**Calculated band gap and effective electron mass of crystals of three elements**

This entry covers 10 crystals of three elements. Their band gap and effective electron mass were calculated with LDA, using PySCF 2.15.1. Structures were relaxed beforehand with r2SCAN. The mean atomic mass is given for reference. It follows from the formula alone.

| crystal | band gap (eV) | mean atomic mass (u) | electron mass (mₑ) |
|---|---|---|---|
| CdPbTe2 (P3m1) | 0.67 | 143.70 | 0.299 |
| NbGaPt (half-Heusler) | 0.56 | 119.24 | 0.125 |
| CsPbBr3 (cubic perovskite) | 1.40 | 115.96 | 0.188 |
| HfRhP (half-Heusler) | 0.81 | 104.12 | 0.287 |
| ZrPdGe (half-Heusler) | 0.70 | 90.09 | 0.692 |
| GaTlS2 (I4/mcm) | 0.44 | 84.56 | 0.293 |
| AlAuS2 (P6_3/mmc) | 1.51 | 72.02 | 0.293 |
| Al3SbAs2 (I-4m2) | 1.12 | 58.76 | 0.128 |
| SiSn3C4 (P-43m) | 1.82 | 54.03 | 3.495 |
| LiAlS2 (P6_3/mmc) | 1.81 | 24.51 | 0.490 |

The band gap is largest for SiSn3C4, with 1.82 eV. It is smallest for GaTlS2, with 0.44 eV. In this table, the band gap tends to be smaller where the mean atomic mass is higher. CsPbBr3 has a higher mean atomic mass than GaTlS2, at 115.96 u against 84.56 u. Yet its band gap is larger, at 1.40 eV against 0.44 eV.